## Elastic constant C33, density and elastic constant C12 in a set of crystals of space group P4mm

The table below gives the elastic constant C33, density and elastic constant C12 of 7 crystals of space group P4mm, calculated with SevenNet-l3i5 in SevenNet.

```
crystal      C33 (GPa)  density (g/cm³)  C12 (GPa)
Ni3Pt2MoSi6      346.4             8.68        191
TiAlPtRu         314.4            10.35        229
MnFeNi9Pt        263.9            10.16        172
Mn3GaCo3Sn       249.6             8.81        111
Al3NiPtRu        211.0             8.93        165
LaCeTa2SeS        96.8             8.27         87
CaZrO3            77.7             4.01         54
```

Of the crystals listed, TiAlPtRu has the highest density, at 10.35 g/cm³, and CaZrO3 the lowest density, at 4.01 g/cm³. On balance, a higher density goes with a higher elastic constant C12 in this set. An exception is Al3NiPtRu compared with Ni3Pt2MoSi6: although the density of Al3NiPtRu is higher (8.93 g/cm³ against 8.68 g/cm³), its elastic constant C12 is lower (165 GPa against 191 GPa).